For 6 crystals that contain osmium, the longitudinal speed of sound and Fermi velocity were calculated with PBE. The calculations were done in VASP. The table shows the results.

| crystal | structure | longitudinal speed of sound (km/s) | mean Fermi velocity (×10⁵ m/s) |
|---|---|---|---|
| OsO3 | ReO3 type | 7.25 | 6.81 |
| Ta2OsMo | Heusler | 5.21 | 5.21 |
| Ta2OsW | Heusler | 4.94 | 4.59 |
| Ta2VOs | Heusler | 4.90 | 4.48 |
| Zr2CuOs | P4/mmm | 4.75 | 3.23 |
| Pt2Os | Immm | 4.71 | 3.44 |

OsO3 has a longitudinal speed of sound of 7.25 km/s. This is the highest longitudinal speed of sound in the table. Pt2Os has the lowest longitudinal speed of sound, at 4.71 km/s. The columns for Fermi velocity and longitudinal speed of sound show a trend. The longitudinal speed of sound mostly increases as the Fermi velocity increases. The trend does not hold for Pt2Os and Zr2CuOs. Pt2Os has a Fermi velocity of 3.44 ×10⁵ m/s, while Zr2CuOs has 3.23 ×10⁵ m/s. However, Pt2Os has a longitudinal speed of sound of 4.71 km/s, which is lower than the 4.75 km/s of Zr2CuOs.